**Poisson's ratio and minimum direct gap in crystals that contain antimony, calculated values**

The table lists the Poisson's ratio and minimum direct gap of 9 crystals that contain antimony, calculated with PBEsol in VASP.

| crystal | structure | Poisson's ratio | minimum direct gap (eV) |
|---|---|---|---|
| AlGa3SbP3 | R3m | 0.25 | 0.426 |
| Al4InSb4P | I-4 | 0.28 | 1.296 |
| CoSbS | P2_13 | 0.22 | 0.697 |
| ZnSiSbP | I2_12_12_1 | 0.26 | 0.369 |
| Na2Sb2TeSe3 | Pm | 0.26 | 0.963 |
| Rb2Ca2SbAs | P4mm | 0.28 | 1.478 |
| AlInSbP | Pmm2 | 0.29 | 0.263 |
| NaMgSb | P4/nmm | 0.26 | 1.122 |
| Al3GaSb4 | Amm2 | 0.27 | 0.465 |

In this table, the Poisson's ratio and the minimum direct gap show no clear relation. AlInSbP has the highest Poisson's ratio in the table (0.29). The lowest belongs to CoSbS (0.22).